The table lists the calculated effective electron mass and minimum direct gap of 7 crystals of three elements, obtained with mBJ in VASP. The calculations use structures previously relaxed with PBE+D3(BJ). The mean atomic mass follows from the formula and is not a calculated result.

| crystal | mean atomic mass (u) | electron mass (mₑ) | minimum direct gap (eV) |
|---|---|---|---|
| Ga2SeS (P6_3mc) | 62.6 | 0.56 | 2.25 |
| Sn3Se2S4 (Cm) | 71.4 | 0.43 | 1.64 |
| Al2TeSe (R3m) | 65.1 | 0.41 | 2.14 |
| ZnSnO2 (P4mm) | 54.0 | 0.59 | 2.57 |
| In2TeSe (R3m) | 109.1 | 0.12 | 0.74 |
| HfTiI8 (P2) | 124.2 | 3.03 | 1.50 |
| AlHO2 (Cmc2_1) | 15.0 | 0.47 | 7.71 |

Among these crystals, AlHO2 has the largest minimum direct gap, at 7.71 eV, and In2TeSe the smallest minimum direct gap, at 0.74 eV. Where the mean atomic mass is higher, the minimum direct gap is mostly smaller. One exception is HfTiI8, whose mean atomic mass (124.2 u) is higher than that of In2TeSe (109.1 u) while its minimum direct gap (1.50 eV) is larger than that of In2TeSe (0.74 eV). Crystals that contain selenium (4 in the table) average 1.69 eV in minimum direct gap, the others 3.93 eV.